**Calculated mean nearest-neighbour distance and minimum direct gap for films with (11-20) faces**

For 16 films with (11-20) faces the mean nearest-neighbour distance and minimum direct gap were computed with PBE, using CP2K, and the results are listed below.

```
crystal	crystal structure	film	mean nearest-neighbour distance (Å)	minimum direct gap (eV)
SnPbSe2(11-20)	R-3m	8.7 Å	2.84	1.0
CaCd2As2(11-20)	P-3m1	8.9 Å	2.78	0.4
Ca3Se2S(11-20)	P-6m2	4.1 Å	2.75	2.6
Cd2AsCl(11-20)	P3m1	9.0 Å	2.60	0.8
ZnCdTeSe(11-20)	R3m	4.3 Å	2.52	2.2
SiGe2Pb(11-20)	P3m1	10.4 Å	2.51	0.5
Al2GaAs2P(11-20)	P3m1	5.9 Å	2.42	0.5
Ga2AsP(11-20)	R3m	3.9 Å	2.35	1.9
ScCuS2(11-20)	P3m1	5.6 Å	2.32	1.1
In2PN(11-20)	P3m1	5.8 Å	2.25	0.6
KLuF4(11-20)	R-3m	5.9 Å	2.22	5.8
Ga2AsN(11-20)	R3m	7.1 Å	2.07	0.6
Al2CS(11-20)	R3m	10.4 Å	2.01	0.9
ScAlN2(11-20)	R3m	6.6 Å	1.90	2.0
Al2CO(11-20)	R3m	6.5 Å	1.87	0.3
AlBN2(11-20)	P3m1	5.7 Å	1.55	2.4
```

Of all the entries, KLuF4(11-20) comes out with the largest minimum direct gap (5.8 eV) and Al2CO(11-20) with the smallest (0.3 eV). In this table there is no clear relation between the mean nearest-neighbour distance and the minimum direct gap. In2PN(11-20) and KLuF4(11-20) almost match in mean nearest-neighbour distance (2.25 Å, 2.22 Å), and still the minimum direct gap separates them clearly (0.6 eV, 5.8 eV).